Crystals of three elements: effective hole mass and band gap

The following effective hole mass and band gap values were obtained from VASP 6.6.1 calculations with PBEsol. The set comprised 6 crystals of three elements. The geometries used were taken from prior relaxations with PBE. The mean atomic mass column was taken from the formula, not from the calculations. It was taken into account that PBEsol usually gives band gaps below the measured values.

```
crystal          hole mass (mₑ)  band gap (eV)  mean atomic mass (u)
Ga4AsP3 (Amm2)            0.153            1.0                  55.8
Zn5TeS4 (I-4m2)           0.463            0.8                  58.3
In2SeS (Pmn2_1)           0.597            1.2                  85.2
ScAlO3 (R3c)              1.066            4.7                  24.0
HfSn3O8 (C2/m)            1.562            1.6                  55.2
Zn3As2O8 (C2/c)           5.001            2.2                  36.5
```

Crystals with a larger band gap generally had a lower mean atomic mass. In2SeS and Ga4AsP3 went against this trend. In2SeS had the larger band gap of the two (1.2 eV against 1.0 eV), yet its mean atomic mass was higher: 85.2 u against 55.8 u. The upper end of the band gap range was 4.7 eV, for ScAlO3. The lower end was 0.8 eV, for Zn5TeS4.